# Computed defect formation energy and density of states near the Fermi level for a set of point defects in crystals that contain germanium

Using SIESTA with PBEsol, I calculated the defect formation energy and density of states near the Fermi level of 14 point defects in crystals that contain germanium, and these are the values.

| crystal | crystal structure | defect | defect formation energy (eV) | DOS within 0.4 eV of the Fermi level (states/eV per atom) |
|---|---|---|---|---|
| Si4GeSn5 | R3m | Li interstitial, cell of 31 atoms | -0.06 | 0.2 |
| WSiGe | Cmmm | W vacancy (next to 4 Ge and 6 Si), cell of 35 atoms | 2.40 | 0.2 |
| BeGeAsP | R3m | Be-on-Ge antisite, cell of 28 atoms | 0.26 | 0.2 |
| TiSiGe | F222 | Ti vacancy (next to 6 Ge and 4 Si), cell of 35 atoms | 3.74 | 0.4 |
| MoSiGe | I4mm | Ge-on-Si antisite, cell of 27 atoms | 0.59 | 0.2 |
| Si4Ge3C | Amm2 | C-on-Si antisite (next to 2 C), cell of 32 atoms | 4.13 | 0.2 |
| Si2GeC | P3m1 | C vacancy, +2% biaxial strain in the (0001) plane, cell of 35 atoms | -1.15 | 0.2 |
| Ge | diamond | O interstitial, cell of 33 atoms | -1.14 | 0.0 |
| WMo2Ge6 | C2/m | W-on-Ge antisite (next to 5 Ge, 3 Mo and 2 W), cell of 27 atoms | 2.42 | 0.3 |
| Pt2SiGe | P4mm | Ge-on-Pt antisite (next to 4 Ge and 2 Si), cell of 32 atoms | 3.57 | 0.3 |
| GeSn | wurtzite | Sn vacancy, cell of 35 atoms | 2.13 | 0.2 |
| TiTaSiGe | Pmm2 | Si vacancy (8-fold site), cell of 31 atoms | 2.40 | 0.6 |
| SiGe2Pb | P-4m2 | O interstitial, cell of 33 atoms | -2.42 | 0.1 |
| Ge11Sn5 | Pmm2 | Sn vacancy (site 2 of 3), cell of 31 atoms | 1.83 | 0.2 |

The defect formation energy and the density of states near the Fermi level tend to go together: a higher defect formation energy mostly comes with a higher density of states near the Fermi level. An exception to this tendency: the C-on-Si antisite in Si4Ge3C has a defect formation energy of 4.13 eV, above the 2.40 eV of the Si vacancy in TiTaSiGe, but its density of states near the Fermi level (0.2 states/eV per atom) is lower than that of the Si vacancy in TiTaSiGe (0.6 states/eV per atom). The W-on-Ge antisite in WMo2Ge6 and the Si vacancy in TiTaSiGe are almost equal in defect formation energy, at 2.42 eV and 2.40 eV. Their densities of states near the Fermi level, 0.3 states/eV per atom and 0.6 states/eV per atom, are clearly apart.

All defects are neutral. Their energies are for atoms exchanged with the pure elements.